### Calculated density and elastic constant C44 for crystals that contain nickel

The values in the table are computed ones: the density and elastic constant C44 of 10 crystals that contain nickel, from MACE-MPA-0 runs in MACE.

```
crystal	structure	density (g/cm³)	C44 (GPa)
NiCuPt	P3m1	13.396	59.45
Ni2Ru3	P-3m1	10.024	14.55
FeNiPd2	P4/mmm	9.948	108.42
Co2NiSn	Heusler	9.513	99.52
GaCd2Ni3	P4/mmm	9.063	70.13
CeGaNi2As	I4mm	7.977	32.75
NdNiAuSi3	P-6m2	7.836	18.81
TiCdNiCu	P4mm	7.785	51.17
La2AlNiO6	P4/mmm	6.705	117.05
TiNi4PbO8	F-43m	6.465	67.45
```

For this set of crystals there is no obvious connection between the density and the elastic constant C44.